### Point defects in crystals that contain nitrogen: maximum atomic spin moment and maximum gap near the Fermi level

This table holds calculated maximum atomic spin moment and maximum gap near the Fermi level for 13 point defects in crystals that contain nitrogen. The method was PBEsol, and the program Quantum ESPRESSO.

| crystal | crystal structure | defect | max. spin moment of an atom (μB) | max. gap near the Fermi level (eV) |
|---|---|---|---|---|
| Al5GaN6 | P31m | N vacancy (site 2 of 3), cell of 35 atoms | 0.02 | 2.7 |
| LaBN2 | P-1 | B interstitial, cell of 25 atoms | 0.07 | 0.6 |
| Ge2SiN4 | I-42d | In-doped, cell of 28 atoms | 0.10 | 2.1 |
| ScAlGaN3 | I4mm | Hg-doped, −2% biaxial strain in the (001) plane, cell of 30 atoms | 0.13 | 0.7 |
| BN | Cmc2_1 | B interstitial, +1.6% biaxial strain in the (11-20) plane, cell of 33 atoms | 0.16 | 1.6 |
| SiGeN2O | Cc | 25% Ga | 0.18 | 3.3 |
| GaInN2 | P-4m2 | N interstitial, cell of 33 atoms | 0.21 | 0.4 |
| Mg2SiSnN4 | I-4 | Mg-on-Si antisite, cell of 32 atoms | 0.27 | 2.0 |
| Si3N4 | P6_3/m | 3.12% C | 0.37 | 2.8 |
| Si2GeN4 | Pm | 4.17% C | 0.37 | 2.8 |
| Hf5GeN8 | Pm | 12.5% C | 0.44 | 0.8 |
| Al2Ga3N5 | Cm | Ga vacancy (site 1 of 3), cell of 29 atoms | 0.45 | 1.8 |
| Ba2H3NO6 | P-62m | H vacancy, cell of 23 atoms | 0.90 | 2.0 |

The maximum gap near the Fermi level ranges from 0.4 eV for the N interstitial in GaInN2 to 3.3 eV for SiGeN2O with 25% Ga. A plot of the maximum gap near the Fermi level against the maximum atomic spin moment for these crystals would show no clear trend. The mean maximum gap near the Fermi level is 2.6 eV among the 5 crystals that contain silicon and 1.3 eV among the remainder.